## Computed values for crystals that contain indium: density and volume per atom

The density and volume per atom of 12 crystals that contain indium are shown below. They were computed with VASP at the PBEsol level. The mean atomic mass was not computed in the calculations. It is derived from the formula.

| crystal | structure | density (g/cm³) | mean atomic mass (u) | volume per atom (Å³) |
|---|---|---|---|---|
| InAu2Sn | P3m1 | 11.24 | 156.87 | 23.17 |
| In6Au2Bi | P-3m1 | 9.11 | 143.54 | 26.17 |
| InCu2Au2 | P3m1 | 13.21 | 127.17 | 15.98 |
| AlGa2In2Sb5 | C222_1 | 5.36 | 100.49 | 31.10 |
| Al3Ga2In6BSb12 | P1 | 5.38 | 99.22 | 30.65 |
| Sr3CaIn2Pd4 | P1 | 6.55 | 95.83 | 24.29 |
| In2CdSnAs3P | Cm | 5.43 | 89.56 | 27.38 |
| GaInSbN | Pmn2_1 | 6.92 | 80.08 | 19.23 |
| YIn5N6 | P2/m | 8.03 | 62.25 | 12.87 |
| InCuW2O8 | P2 | 8.07 | 56.17 | 11.56 |
| ScIn3B2N6 | Cm | 5.89 | 41.26 | 11.63 |
| Sc3Al3In2N8 | C2/m | 5.47 | 34.84 | 10.57 |

AlGa2In2Sb5 has the largest volume per atom in the table (31.10 Å³). The smallest belongs to Sc3Al3In2N8 (10.57 Å³). Most crystals with a higher mean atomic mass also show a larger volume per atom. The tendency does not hold for InAu2Sn and Al3Ga2In6BSb12. The mean atomic mass of InAu2Sn is higher: 156.87 u against 99.22 u. But its volume per atom is smaller: 23.17 Å³ against 30.65 Å³.